The table holds calculated electron affinity, ionisation energy and minimum direct gap. It covers 9 films with (010) faces that contain nitrogen. The method is r2SCAN, and the program is VASP. The input structures had been relaxed with PBE.

| crystal | crystal structure | film | electron affinity (eV) | ionisation energy (eV) | minimum direct gap (eV) |
|---|---|---|---|---|---|
| NaNO2(010) | Imm2 | 13.7 Å | 4.29 | 6.58 | 2.35 |
| GaAlN2(010) | Cm | 4.8 Å | 3.73 | 5.69 | 1.96 |
| GaInN2(010) | Cm | 8.5 Å | 4.67 | 5.65 | 0.98 |
| B2AsN(010) | C2/m | 5.3 Å | 5.06 | 5.46 | 0.65 |
| AlBN2(010) | – | 10 Å, Al at the surface | 2.94 | 5.40 | 2.53 |
| ScAlGaN3(010) | Imm2 | 8.8 Å | 2.28 | 4.65 | 2.37 |
| YIn2N3(010) | Immm | 9.7 Å | 3.47 | 4.15 | 0.68 |
| Y3Sc2InN6(010) | – | 7 Å, Y at the surface | 2.26 | 3.45 | 1.18 |
| La2YSc2InN6(010) | – | 7 Å, La at the surface | 1.44 | 2.06 | 0.62 |

The ionisation energy ranges from 2.06 eV for La2YSc2InN6(010) to 6.58 eV for NaNO2(010). A larger electron affinity tends to go with a higher ionisation energy. B2AsN(010) and NaNO2(010) run against this tendency. The electron affinity of B2AsN(010) is larger, at 5.06 eV against 4.29 eV. Yet its ionisation energy is lower, at 5.46 eV against 6.58 eV.